### Crystals that contain tantalum: mean nearest-neighbour distance, basal-plane product of resistivity and mean free path, density and formation energy

For 11 crystals that contain tantalum I ran PBEsol calculations in VASP. The table shows the resulting mean nearest-neighbour distance, basal-plane product of resistivity and mean free path, density and formation energy.

| crystal | mean nearest-neighbour distance (Å) | basal-plane product of resistivity and mean free path (×10⁻¹⁶ Ω m²) | density (g/cm³) | formation energy (eV/atom) |
|---|---|---|---|---|
| TiTaNb2 (P4mm) | 2.809 | 4.48 | 10.0 | 0.033 |
| Ta2Ru (I4/mmm) | 2.740 | 7.03 | 15.8 | -0.271 |
| TaAl4W (P4/mmm) | 2.702 | 8.10 | 8.4 | -0.005 |
| TiTaIr2 (P4/mmm) | 2.684 | 8.65 | 16.9 | -0.732 |
| TaAl2Rh (P4/mmm) | 2.751 | 9.71 | 9.4 | -0.460 |
| Ta2W3 (R-3m) | 2.742 | 10.32 | 18.5 | -0.114 |
| TaWGe (I4mm) | 2.744 | 10.52 | 15.2 | 0.012 |
| Ta3C2 (P-3m1) | 2.167 | 10.60 | 14.9 | -0.596 |
| TiTaC (R3m) | 2.117 | 11.72 | 10.1 | -0.628 |
| Ta2Be (I4/mcm) | 2.509 | 13.42 | 14.2 | -0.148 |
| TaNbMoP3 (P-6) | 2.481 | 15.23 | 8.5 | -0.947 |

- The mean nearest-neighbour distance and the basal-plane product of resistivity and mean free path run against each other fairly well: a larger mean nearest-neighbour distance mostly means a smaller basal-plane product of resistivity and mean free path, with some exceptions.
- I'd point to TaAl2Rh and Ta2Ru as one exception. The mean nearest-neighbour distance is 2.751 Å for TaAl2Rh and 2.740 Å for Ta2Ru, while the basal-plane product of resistivity and mean free path is 9.71 ×10⁻¹⁶ Ω m² for TaAl2Rh and 7.03 ×10⁻¹⁶ Ω m² for Ta2Ru, so the basal-plane product of resistivity and mean free path of TaAl2Rh is larger despite its larger mean nearest-neighbour distance.
- I get the largest basal-plane product of resistivity and mean free path for TaNbMoP3, 15.23 ×10⁻¹⁶ Ω m², and the smallest basal-plane product of resistivity and mean free path for TiTaNb2, 4.48 ×10⁻¹⁶ Ω m².